Maximum shift of a host atom, outward shift of the neighbours and defect formation energy in a set of point defects in crystals that contain copper

The table below lists the maximum shift of a host atom, outward shift of the neighbours and defect formation energy of 10 point defects in crystals that contain copper, calculated with SevenNet-l3i5 in SevenNet 0.13.0.

| crystal | crystal structure | defect | max. shift of a host atom (Å) | mean outward shift of neighbours (Å) | defect formation energy (eV) |
|---|---|---|---|---|---|
| Al2CuAuO4 | P-6m2 | O vacancy (next to 3 Al and 1 Cu), cell of 31 atoms | 0.17 | 0.05 | 5.2 |
| ScInCu2O4 | P-3m1 | O vacancy (site 2 of 2), cell of 31 atoms | 0.52 | −0.52 | 4.0 |
| Al2NiCuPt | P3m1 | Al vacancy (next to 3 Al, 3 Cu, 2 Ni and 3 Pt), cell of 29 atoms | 0.15 | −0.01 | 3.2 |
| Cu2ZnSnS4 | I-4 | Zn vacancy, cell of 31 atoms | 0.14 | −0.09 | 2.1 |
| Ti2AlCu | Pmmm | Cu vacancy, cell of 31 atoms | 0.20 | −0.03 | 1.5 |
| Al5CuWMo | P4/mmm | Mo-on-Al antisite (next to 8 Al and 4 W), cell of 32 atoms | 0.07 | 0.00 | 1.2 |
| Cu | P6_3/mmc | Cu vacancy (site 1 of 2), cell of 35 atoms | 0.03 | −0.03 | 1.0 |
| Ba2LuCu3O6 | P4/mmm | Cu vacancy (4-fold site), cell of 47 atoms | 0.10 | 0.08 | 0.6 |
| Ba2CuHgS4 | P4/mmm | Cu vacancy, cell of 31 atoms | 0.06 | 0.06 | 0.5 |
| Al4Cu | I4/mmm | Al-on-Cu antisite, cell of 25 atoms | 0.09 | 0.04 | 0.4 |

In general, the defect formation energy is higher where the maximum shift of a host atom is larger. Against this tendency, the Al-on-Cu antisite in Al4Cu has a larger maximum shift of a host atom than the Cu vacancy in Cu (0.09 Å and 0.03 Å) but a lower defect formation energy (0.4 eV and 1.0 eV).